**Table of static permittivity and bulk modulus for crystals of space group P3m1**

For 11 crystals of space group P3m1, we calculated the static permittivity and bulk modulus with r2SCAN, using the unnamed code. The results are collected in the table below.

| crystal | static relative permittivity | bulk modulus (GPa) |
|---|---|---|
| Rb2KTa3O9 | 80 | 143.96 |
| YScGaN3 | 50 | 196.88 |
| Rb2KTa2NbO9 | 44 | 128.79 |
| AgGaS2 | 33 | 81.80 |
| AlGaBN3 | 12 | 232.33 |
| Be2CdHgS4 | 11 | 69.56 |
| Si5SnC6 | 10 | 206.08 |
| InAlN2 | 10 | 167.84 |
| Al3As2P | 10 | 80.50 |
| Al3AsP2 | 10 | 85.36 |
| MgZn2O3 | 8 | 141.14 |

The static permittivity and the bulk modulus do not appear to be related in any systematic way here.